For 11 sheets that contain selenium, the table gives the electron affinity and ionisation energy as calculated with LAK in VASP. The geometries come from an earlier relaxation with PBE.

| crystal | electron affinity (eV) | ionisation energy (eV) |
|---|---|---|
| Bi2Sb2Te3Se3 | 4.58 | 5.36 |
| TiSn2Se6 | 5.58 | 6.09 |
| Bi2Sb2TeSe5 | 4.71 | 5.79 |
| Sb2Se3 | 4.14 | 5.29 |
| HfSnSe4 | 6.10 | 6.21 |
| Sn2Se3S | 5.23 | 6.53 |
| GeSe | 3.12 | 4.51 |
| AlSe | 3.53 | 6.18 |
| BiSb3Se6 | 4.69 | 5.71 |
| Zr2Se3S | 5.13 | 6.15 |
| InSbSe3 | 5.02 | 5.47 |

In the table, the highest ionisation energy belongs to Sn2Se3S (6.53 eV) and the lowest ionisation energy to GeSe (4.51 eV). A larger electron affinity mostly goes with a higher ionisation energy. A counterexample is InSbSe3, whose electron affinity of 5.02 eV is larger than the 3.53 eV of AlSe, while its ionisation energy, 5.47 eV, is lower than the 6.18 eV found for AlSe. The mean ionisation energy is 6.28 eV for the 3 crystals that contain tin and 5.56 eV for all others.